## Calculated work function and density of states near the Fermi level of films with (110) faces

What follows is a table of work function and density of states near the Fermi level for 10 films with (110) faces, computed with GPAW 26.7.0 at the RPBE level. The calculations start from crystal structures that had previously been relaxed with PBE.

| crystal | crystal structure | film | work function (eV) | DOS within 0.2 eV of the Fermi level (states/eV per atom) |
|---|---|---|---|---|
| AlGaCoRu(110) | P4mm | 8.4 Å | 4.638 | 1.0 |
| IrO2(110) | rutile | 9.6 Å | 5.962 | 0.7 |
| AlCo(110) | CsCl type | 10.1 Å | 4.763 | 0.6 |
| MnSb4(110) | C2/m | 7.9 Å | 4.291 | 0.5 |
| TiSiGe(110) | F222 | 6.4 Å | 4.535 | 0.5 |
| SrAg2(110) | Imma | 10.3 Å | 3.027 | 0.5 |
| IrSn4(110) | Ccce | 11.3 Å | 3.964 | 0.4 |
| ZnCu4(110) | I4/m | 4.1 Å | 4.034 | 0.3 |
| HfSi(110) | NiAs type | 9.7 Å | 4.364 | 0.3 |
| HfTiCN(110) | P4/mmm | 9.0 Å | 3.019 | 0.3 |

As a rule, though not without exceptions, the crystals whose work function is larger are also those whose density of states near the Fermi level is higher. One departure from this trend is HfSi(110): its work function of 4.364 eV is larger than that of SrAg2(110) (3.027 eV), yet its density of states near the Fermi level, 0.3 states/eV per atom, is lower than the 0.5 states/eV per atom of SrAg2(110). Of all entries, IrO2(110) has the largest work function, at 5.962 eV, while HfTiCN(110) has the smallest work function, at 3.019 eV.